### Values of Fermi velocity, density of states near the Fermi level and mean nearest-neighbour distance in crystals of three elements

Below are 9 crystals of three elements with their Fermi velocity, density of states near the Fermi level and mean nearest-neighbour distance, each calculated with MS-PBEl using VASP 6.6.1.

```
crystal          mean Fermi velocity (×10⁵ m/s)  DOS within 0.2 eV of the Fermi level (states/eV per atom)  mean nearest-neighbour distance (Å)
WMoN2 (P3m1)                                3.8                                                        0.7                               1.9916
NbAlN2 (P3m1)                               3.1                                                        0.4                               1.9482
RuWN2 (P3m1)                                3.7                                                        0.6                               2.0196
NbGaN2 (P3m1)                               3.9                                                        0.4                               1.9907
ZrTiN2 (P-6m2)                              4.2                                                        0.3                               2.1986
CdSnS2 (P4/mmm)                             6.8                                                        0.2                               2.8230
Hf2GaC (R-3m)                               6.4                                                        0.3                               2.4239
NbVN2 (P3m1)                                2.9                                                        0.4                               1.9107
CoNiO2 (R-3m)                               4.0                                                        0.2                               1.8491
```

The table shows a tendency for the mean nearest-neighbour distance to be larger when the Fermi velocity is higher. Compared with RuWN2, CoNiO2 has a higher Fermi velocity (4.0 ×10⁵ m/s against 3.7 ×10⁵ m/s) and still a mean nearest-neighbour distance that is smaller (1.8491 Å against 2.0196 Å). Of all entries, CdSnS2 has the largest mean nearest-neighbour distance (2.8230 Å) and CoNiO2 the smallest mean nearest-neighbour distance (1.8491 Å).